This table holds the net spin moment per atom and density of states near the Fermi level that I calculated for 20 films that contain palladium. The calculations were done with PBEsol in Quantum ESPRESSO.

```
crystal              crystal structure                     film  net moment per atom (μB)  DOS within 0.2 eV of the Fermi level (states/eV per atom)
FePd(10-10)                  NiAs type                    4.6 Å                     1.653                                                      0.830
Co2Ni3Pd(100)                        –   8 Å, Co at the surface                     1.034                                                      1.323
Co6Pd(100)                        C2/m                   11.7 Å                     1.536                                                      1.177
Fe2PdRu(110)                    P4/mmm                    4.2 Å                     1.852                                                      1.473
Ni4Pd(100)                        C2/m                   10.8 Å                     0.631                                                      1.676
CoNi2Pd2(110)                     I4mm                    7.4 Å                     0.819                                                      1.453
Co3AgPd(001)                         –   8 Å, Ag at the surface                     1.163                                                      1.075
Co3Pd(110)                        Pmmm                    6.2 Å                     1.454                                                      1.111
Mn5Pd3Pt2Ge5(10-10)                  –  10 Å, Pt at the surface                     1.199                                                      0.489
Ni2Pd(11-20)                     P-3m1                    5.2 Å                     0.621                                                      1.875
Co2Pd7(311)                          –  10 Å, Co at the surface                     0.740                                                      1.494
Pd3Pt2Ru(101)                        –  14 Å, Ru at the surface                     0.079                                                      1.704
CoPd(11-20)                    WC type                    7.9 Å                     1.149                                                      1.202
Co3Pd2(110)                     I4/mmm                    7.4 Å                     1.269                                                      1.050
Co5Pd2(110)                          –   9 Å, Pd at the surface                     1.354                                                      1.063
FeNi4Pd2(100)                     C2/m                   12.7 Å                     0.916                                                      1.322
NiPd3(001)                        C2/c                    6.6 Å                     0.485                                                      1.767
Co3CuPd2(11-20)                      –   8 Å, Cu at the surface                     1.001                                                      1.085
Co3Ag2Pd(11-20)                      –   8 Å, Pd at the surface                     0.942                                                      1.090
NiPd(10-10)                      P-3m1                    4.6 Å                     0.555                                                      1.882
```

- Of all the crystals, NiPd(10-10) has the highest density of states near the Fermi level, at 1.882 states/eV per atom, and Mn5Pd3Pt2Ge5(10-10) has the lowest, at 0.489 states/eV per atom.
- In most cases a higher density of states near the Fermi level goes along with a smaller net spin moment per atom.
- This does not hold for Fe2PdRu(110) and Co3CuPd2(11-20). Although Fe2PdRu(110) has the higher density of states near the Fermi level (1.473 states/eV per atom against 1.085 states/eV per atom), its net spin moment per atom of 1.852 μB is larger than that of Co3CuPd2(11-20), 1.001 μB.
- For the 7 crystals that contain nickel, the density of states near the Fermi level averages 1.614 states/eV per atom. For all other crystals in the table it averages 1.142 states/eV per atom.